### Calculated change in volume per atom and distance to the site's neighbours of point defects in crystals that contain antimony

Below are 18 point defects in crystals that contain antimony with their change in volume per atom and distance to the site's neighbours. All values were calculated with MACE-MPA-0 using MACE.

```
crystal	crystal structure	defect	change in volume (%)	mean distance to neighbours (Å)
Al3SbAs2	P3m1	25% Se	-1.5	2.5948
K3SbSe4	R3c	Si-doped, cell of 32 atoms	-0.3	2.3087
GaInSbP	Pmm2	25% Hf	-0.8	2.6647
KAlSb4	Pnma	3.12% Te	0.0	2.9005
ZrCoSb	half-Heusler	Si-doped, cell of 24 atoms	-1.5	2.5838
GaFeSb2O6	R3	Sn-doped, cell of 30 atoms	-4.6	2.1204
ScNiSb	half-Heusler	12.5% Ag	2.0	2.7733
Ag3Sb	Pmm2	8.33% Mg	0.6	3.0538
RuSb2	Pnnm	25% Fe, −2.4% biaxial strain in the (001) plane	-0.3	2.5703
CoSb3	Im-3	25% Ni	0.9	2.5807
Al6SbAs5	P3m1	20% Ge	1.1	2.5219
Ga2In4Sb3P3	Pmm2	12.5% Cd	-0.2	2.8048
CrSb2	Pnnm	Sn-doped, cell of 24 atoms	0.2	2.7965
KSbO3	R-3	Mo-doped, cell of 40 atoms	0.1	2.0273
Sb	R-3m	12.5% Ge	-3.3	2.8116
BaCaCd4Sb4	P2/m	12.5% Ga	-0.9	3.1104
Al6SbAs4P	C222	25% Te	3.5	2.6881
ScSbO4	Cmmm	Sn-doped, cell of 24 atoms	0.5	2.1029
```

The distance to the site's neighbours ranges from 2.0273 Å for Mo-doped KSbO3 up to 3.1104 Å for BaCaCd4Sb4 with 12.5% Ga. There is no clear connection between the change in volume per atom and the distance to the site's neighbours for these crystals. For the 3 crystals that contain oxygen, the mean distance to the site's neighbours comes to 2.0835 Å. The remaining crystals average 2.7176 Å.